Crystals that contain titanium: Drude plasma energy and Young's modulus

Here are 11 crystals that contain titanium together with their Drude plasma energy and Young's modulus. These values are calculated, not measured: the method is r2SCAN, and the program is the unnamed code.

```json
[
  {"crystal": "Ti2RuMo (P4/mmm)", "Drude plasma energy (eV)": 6.62, "Young's modulus (GPa)": 210.8},
  {"crystal": "HfTi2N3 (I4/mmm)", "Drude plasma energy (eV)": 6.66, "Young's modulus (GPa)": 445.5},
  {"crystal": "Ti2NbC2N (I4mm)", "Drude plasma energy (eV)": 5.93, "Young's modulus (GPa)": 502.8},
  {"crystal": "TiTaW2 (Cmm2)", "Drude plasma energy (eV)": 5.79, "Young's modulus (GPa)": 173.2},
  {"crystal": "TiTaW2 (P4mm)", "Drude plasma energy (eV)": 6.38, "Young's modulus (GPa)": 187.2},
  {"crystal": "TiMo3 (Cmmm)", "Drude plasma energy (eV)": 6.56, "Young's modulus (GPa)": 253.7},
  {"crystal": "ZrTi3N2 (Amm2)", "Drude plasma energy (eV)": 3.64, "Young's modulus (GPa)": 295.7},
  {"crystal": "TiVMoC2 (R3m)", "Drude plasma energy (eV)": 4.24, "Young's modulus (GPa)": 362.0},
  {"crystal": "TiMo3 (P2/m)", "Drude plasma energy (eV)": 6.52, "Young's modulus (GPa)": 231.8},
  {"crystal": "TiTaW2 (P4/mmm)", "Drude plasma energy (eV)": 7.94, "Young's modulus (GPa)": 178.5},
  {"crystal": "TiZn3 (Cu3Au type)", "Drude plasma energy (eV)": 5.06, "Young's modulus (GPa)": 122.0}
]
```

Plotting Young's modulus against Drude plasma energy for this table would show a scatter without a clear trend.